The table below gives the volume per atom, density and formation energy of 12 crystals of space group P4/mmm, calculated with PBEsol in GPAW. Unlike the other values, the mean atomic mass is fixed by the formula and was not calculated.

```
crystal    volume per atom (Å³)  mean atomic mass (u)  density (g/cm³)  formation energy (eV/atom)
Nb2PtRu                   15.65                120.49           12.785                       -0.40
NiPtRu2                   13.12                113.98           14.424                        0.13
Ba3GeSe4                  32.54                100.06            5.106                       -1.47
CsGeI2Cl                  36.28                 98.96            4.529                       -1.14
HfWN2                     10.68                 97.59           15.178                       -0.91
CuPbS2                    19.75                 83.72            7.040                       -0.10
Co4Ni5Mo3                 11.38                 68.09            9.934                        0.00
Rb5PF2                    37.60                 62.04            2.740                       -1.34
Sr2ZrOsO6                 12.99                 55.27            7.065                       -2.56
ZrHfGe2O6                 13.54                 51.10            6.266                       -2.12
Ti3NbAl4                  15.90                 43.05            4.496                       -0.40
Sr2ZrTiO6                 12.99                 41.03            5.246                       -3.27
```

On the whole, a higher density goes with a smaller volume per atom. One departure from the tendency involves Nb2PtRu and Sr2ZrTiO6. Although Nb2PtRu has the higher density of the two, at 12.785 g/cm³ against 5.246 g/cm³, its volume per atom of 15.65 Å³ is larger than the 12.99 Å³ of Sr2ZrTiO6. Nb2PtRu is denser than Sr2ZrTiO6 even though each of its atoms occupies more volume. Its atoms are heavier on average (120.49 u compared with 41.03 u), and as density is the mean atomic mass over the volume per atom, this is what decides it. NiPtRu2 and Co4Ni5Mo3 likewise break the trend. The density of NiPtRu2 is higher, at 14.424 g/cm³ compared with 9.934 g/cm³, whereas its volume per atom is larger: 13.12 Å³ against 11.38 Å³ for Co4Ni5Mo3. With a mean atomic mass of 113.98 u against 68.09 u for Co4Ni5Mo3, NiPtRu2 ends up the denser of the pair despite its larger volume per atom. Because density is mean atomic mass divided by volume per atom, the heavier atoms account for this entirely. The mean volume per atom is 27.45 Å³ for the 3 crystals that contain germanium and 16.67 Å³ for the remainder. The largest volume per atom in the table belongs to Rb5PF2, at 37.60 Å³, and the smallest to HfWN2, at 10.68 Å³.